Crystals that contain tungsten: mean nearest-neighbour distance and density of states near the Fermi level

For 11 crystals that contain tungsten, the mean nearest-neighbour distance and density of states near the Fermi level were calculated with r2SCAN using VASP, and the results are collected in the table below. Unlike the other columns, the mean atomic mass was not calculated. It is fixed by the formula of each crystal.

```
crystal,structure,mean nearest-neighbour distance (Å),mean atomic mass (u),DOS within 0.2 eV of the Fermi level (states/eV per atom)
WSiC2,Pmc2_1,1.91,58.99,0.29
W2C,Pnnm,2.11,126.56,0.48
Zr2NbWC4,C2/m,2.24,63.40,0.32
W2Ge,P-31m,2.45,146.77,0.44
NbWAs2P2,Cm,2.53,81.42,0.44
TiWGe,P-62m,2.59,101.45,0.76
Re7W3,P3m1,2.72,185.50,0.87
NbW,P3m1,2.73,138.37,0.80
W6Mo,R-3,2.74,171.28,0.39
TiWGe,R3m,2.76,101.45,0.85
TiW,P3m1,2.77,115.85,1.23
```

Of the crystals in the table, TiW has the largest mean nearest-neighbour distance (2.77 Å) and WSiC2 the smallest mean nearest-neighbour distance (1.91 Å). There is a general tendency for the density of states near the Fermi level to rise with the mean nearest-neighbour distance: a larger mean nearest-neighbour distance mostly goes with a higher density of states near the Fermi level. The trend does not hold everywhere. Compare W6Mo and W2C, with a mean nearest-neighbour distance of 2.74 Å and 2.11 Å respectively. Although W6Mo has the larger mean nearest-neighbour distance, its density of states near the Fermi level of 0.39 states/eV per atom is lower than the 0.48 states/eV per atom found for W2C.